## Point defects in crystals that contain nitrogen: maximum atomic spin moment and maximum gap near the Fermi level

Calculations with r2SCAN in VASP gave the maximum atomic spin moment and maximum gap near the Fermi level of 12 point defects in crystals that contain nitrogen. The table below shows the results.

```
crystal     crystal structure                             defect  max. spin moment of an atom (μB)  max. gap near the Fermi level (eV)
Ag3SeNO3                  R3c         Br-doped, cell of 32 atoms                              0.19                               0.797
ScAl2In3N6               P31m         Hg-doped, cell of 36 atoms                              0.20                               1.163
ScAl3N4                    Cm         Hf-doped, cell of 32 atoms                              0.21                               3.135
Sc4In3N7                 C2/m                           8.33% Pb                              0.22                               1.105
Si5SnN8                    Pm                            6.25% O                              0.27                               1.673
Sc2GaIn2N5                 Cm          C-doped, cell of 30 atoms                              0.28                               1.530
SrMg2N2                  P4mm          C-doped, cell of 40 atoms                              0.32                               0.805
BaSi6N8                  Imm2                            6.25% C                              0.33                               2.460
Ta3NbN4O4                  Cm  Ta interstitial, cell of 37 atoms                              0.36                               0.981
AgBC4N4                 P-43m         Se-doped, cell of 40 atoms                              0.44                               2.441
Al2GaInN4               P-42m       Ga vacancy, cell of 31 atoms                              0.46                               1.194
Ge3N4                    P31c          V-doped, cell of 28 atoms                              0.95                               1.347
```

Among these crystals, the maximum gap near the Fermi level is largest for Hf-doped ScAl3N4 and smallest for Br-doped Ag3SeNO3. The values are 3.135 eV and 0.797 eV. No clear link between the maximum atomic spin moment and the maximum gap near the Fermi level appears in these data.